# Effective hole mass and band gap of crystals that contain molybdenum

The effective hole mass and band gap of 6 crystals that contain molybdenum were calculated with r2SCAN in VASP, and the results are collected in the following table. The crystal structures used here had been relaxed beforehand with another method, PBE+D3(BJ). The mean atomic mass in the table is not a result of the calculations but follows directly from the formula.

| crystal | hole mass (mₑ) | mean atomic mass (u) | band gap (eV) |
|---|---|---|---|
| MoSe2 (P6_3/mmc) | 0.86 | 84.6 | 0.84 |
| Mo4TeSe2S5 (Pm) | 0.85 | 69.1 | 0.57 |
| Mo4Te3S5 (Pm) | 0.84 | 77.2 | 0.31 |
| WMoSe4 (P-6m2) | 0.83 | 99.3 | 0.89 |
| W3MoSe2S6 (Cm) | 0.68 | 83.1 | 0.90 |
| W2Mo2SeS7 (Pm) | 0.66 | 71.9 | 0.92 |

As a rule, though not without exceptions, a larger band gap goes together with a smaller effective hole mass in this table. MoSe2 and Mo4Te3S5 go against this tendency. MoSe2 has the larger band gap (0.84 eV against 0.31 eV), yet its effective hole mass is larger: 0.86 mₑ against 0.84 mₑ. Taking the 3 crystals that contain tungsten as one group, we find a mean band gap of 0.90 eV, and for all other crystals 0.57 eV.